The table below holds 9 crystals that contain oxygen. Its columns give the volume per atom, formation energy, density of states near the Fermi level and maximum zone-centre phonon frequency without LO shift. The values come from calculations with PBEsol in the unnamed code.

```
crystal             volume per atom (Å³)  formation energy (eV/atom)  DOS within 0.2 eV of the Fermi level (states/eV per atom)  max. phonon at Γ, no LO shift (cm⁻¹)
BeCu3O4 (P-43m)                     9.77                       -1.00                                                       0.69                                 721.6
CoNiO2 (R-3m)                       9.30                       -0.91                                                       0.54                                 723.7
AlWCO (P3m1)                       11.53                       -0.68                                                       0.43                                 855.7
SrTa2SnO6 (P4/mmm)                 13.01                       -2.49                                                       0.39                                 677.1
MoSnO4 (Cmmm)                      11.81                       -1.72                                                       0.33                                 712.7
Sr2ZrNbO6 (I4/m)                   13.30                       -3.13                                                       0.23                                 768.4
TaAl2N3O (Immm)                    11.97                       -0.55                                                       0.23                                 994.5
SrCuSO (Cmcm)                      18.37                       -1.40                                                       0.18                                 535.1
InCu3O2 (R-3m)                     15.39                       -0.42                                                       0.08                                 609.7
```

The range of the density of states near the Fermi level runs from 0.08 states/eV per atom for InCu3O2 to 0.69 states/eV per atom for BeCu3O4. Look at the volume per atom and the density of states near the Fermi level side by side. Where the volume per atom is larger, the density of states near the Fermi level is mostly lower. Compare BeCu3O4 with CoNiO2. The volume per atom of BeCu3O4 is larger, 9.77 Å³ against 9.30 Å³. But the density of states near the Fermi level of BeCu3O4 is higher, 0.69 states/eV per atom against 0.54 states/eV per atom.